This table covers 10 arsenic-doped crystals. For each crystal it gives change in volume per atom and substitution energy, as calculated with MACE-MPA-0 in MACE.

| crystal | crystal structure | defect | change in volume (%) | substitution energy (eV) |
|---|---|---|---|---|
| SiSn | Cm | As-doped, cell of 32 atoms | -1.38 | -0.3 |
| Si4Ge3C | P-43m | As-doped, cell of 32 atoms | -0.07 | -0.3 |
| NbWSiC | Pmm2 | As-doped, cell of 32 atoms | 0.37 | -0.2 |
| CaPd2Si2 | I4/mmm | As-doped, cell of 25 atoms | 0.80 | 0.0 |
| FeSe2 | Pnnm | As-doped, cell of 24 atoms | 0.02 | 0.1 |
| Si5Ge2 | Imm2 | As-doped, cell of 28 atoms | -0.26 | 0.1 |
| TiSiC2 | P3m1 | As-doped, cell of 36 atoms | 2.75 | 0.4 |
| MgTe | Imm2 | As-doped, +0.5% biaxial strain in the (110) plane, cell of 32 atoms | 0.02 | 0.8 |
| AlIn5N6 | P3m1 | As-doped, cell of 48 atoms | 2.57 | 1.2 |
| Sc3InN2 | P6_3/mmc | As-doped, cell of 36 atoms | 3.57 | 2.9 |

Crystals that contain silicon number 6. Their substitution energy averages 0.0 eV. The rest average 1.2 eV. A larger change in volume per atom mostly goes with a higher substitution energy. This is a tendency, not a strict rule. The tendency fails for As-doped NbWSiC and As-doped Si5Ge2. The change in volume per atom is 0.37 % for As-doped NbWSiC and -0.26 % for As-doped Si5Ge2. The substitution energy is -0.2 eV for As-doped NbWSiC and 0.1 eV for As-doped Si5Ge2, so that of As-doped NbWSiC is lower. The defects are neutral. Their energies refer to atoms exchanged with the pure elements.